Calculations with SevenNet-0 in SevenNet 0.13.0 give the elastic constant C11 and elastic constant C12 of the 11 elemental crystals listed in the table below.

| crystal | structure | C11 (GPa) | C12 (GPa) |
|---|---|---|---|
| C | diamond | 642.43 | 266 |
| Ta | bcc | 227.34 | 183 |
| Mn | fcc | 277.25 | 241 |
| Ca | bcc | 15.37 | 19 |
| Bi | Pm-3m | 110.32 | 9 |
| Mg | bcc | 30.74 | 33 |
| W | bcc | 366.93 | 267 |
| In | fcc | 31.98 | 29 |
| Ru | fcc | 294.73 | 262 |
| K | bcc | 2.30 | 2 |
| Ti | bcc | 96.98 | 92 |

A higher elastic constant C12 mostly goes together with a higher elastic constant C11 in this table, although some crystals depart from this. Exceptions exist, and Mg and Bi provide one. Although Mg has the higher elastic constant C12 of the two, 33 GPa against 9 GPa, its elastic constant C11 of 30.74 GPa is lower than that of Bi, 110.32 GPa.

The elastic constant C12 of C (266 GPa) is close to that of Ru (262 GPa). Their elastic constant C11, however, differs clearly, 642.43 GPa against 294.73 GPa. The highest elastic constant C11 in the table belongs to C (642.43 GPa), the lowest to K (2.30 GPa).